Using SIESTA at the PW91 level, we calculated the density of states near the Fermi level and volume per atom of 17 crystals that contain copper. The results are tabulated below.

| crystal | DOS within 0.2 eV of the Fermi level (states/eV per atom) | volume per atom (Å³) |
|---|---|---|
| Al3CuPt (P3m1) | 0.2 | 16.0 |
| Cu2AuSn (Amm2) | 0.3 | 16.8 |
| KCu4As2 (R-3m) | 0.3 | 18.3 |
| CuAgHg (Imma) | 0.3 | 17.3 |
| AlCu (NiAs type) | 0.3 | 13.9 |
| Al3CuAg (P3m1) | 0.3 | 16.8 |
| Al2CuRh (C2/m) | 0.4 | 14.1 |
| ScCu2 (I4/mmm) | 0.4 | 14.9 |
| CuPd2Sn (P-6m2) | 0.4 | 18.7 |
| AlNiCuAu (F-43m) | 0.4 | 13.9 |
| Al4Ni3Cu2Pt (P3m1) | 0.5 | 14.2 |
| Cu2AuAsS4 (P-42m) | 0.5 | 20.5 |
| Cu2AuAsTe4 (P-42m) | 0.6 | 29.1 |
| Cu2AuAsSe4 (P-42m) | 0.6 | 24.0 |
| CoCu (WC type) | 1.0 | 11.4 |
| CrFeNiCu (P4mm) | 1.1 | 11.5 |
| TiCu (P4/mmm) | 1.3 | 14.2 |

Within this set, knowing the density of states near the Fermi level of a crystal says little about its volume per atom. The volume per atom increases at each step along Cu2AuAsS4 20.5 Å³, Cu2AuAsSe4 24.0 Å³, Cu2AuAsTe4 29.1 Å³, in which a single element is replaced by the next one down its group. Averaged over the 4 crystals that contain arsenic, the volume per atom is 23.0 Å³. The remaining crystals average 14.9 Å³.